## Densities of states near the Fermi level: results for crystals of space group P6_3/mmc

The table below lists densities of states near the Fermi level for 9 crystals of space group P6_3/mmc, calculated with WC in FLEUR. The calculations used structures previously relaxed with PBE. The mean atomic mass needs no calculation. It is fixed by the formula.

```
crystal,DOS within 0.2 eV of the Fermi level (states/eV per atom),mean atomic mass (u)
NdO,5.82,80.1
Mn3Ir,1.10,89.3
ScHf3,0.74,145.1
HgBiO2,0.58,110.4
Ni2Si,0.57,48.5
MoN,0.39,55.0
Hf2PbC,0.38,144.0
Ti2InC,0.32,55.6
Sn,0.07,118.7
```

At the top of the density of states near the Fermi level range is NdO with 5.82 states/eV per atom. At the bottom is Sn with 0.07 states/eV per atom. Density of states near the Fermi level does not follow mean atomic mass in any clear way across this table.